This table gathers lattice parameter c and density for 17 crystals with the wurtzite structure. All of them came from WC calculations run in GPAW.

```
crystal   c (Å)  density (g/cm³)
BN       4.2036              3.5
LiF      4.8439              2.1
AlN      4.9941              3.2
BAs      5.5637              5.2
SnC      5.8159              6.8
SiGe     6.4616              3.9
AlAs     6.5902              3.7
GaAs     6.6079              5.2
CdS      6.7073              4.9
CdSe     7.0141              5.7
ZnTe     7.0318              5.8
GeSn     7.0880              5.6
GaSb     7.1038              5.6
AlSb     7.1399              4.2
CdTe     7.4975              5.9
GaSn     7.8652              5.6
NbAs     8.4180              7.0
```

The highest density belonged to NbAs (7.0 g/cm³), the lowest to LiF (2.1 g/cm³). Crystals with a larger lattice parameter c mostly had a higher density as well. Not every pair followed this tendency. AlSb had the larger lattice parameter c (7.1399 Å against 5.8159 Å for SnC), yet its density was lower: 4.2 g/cm³ against 6.8 g/cm³.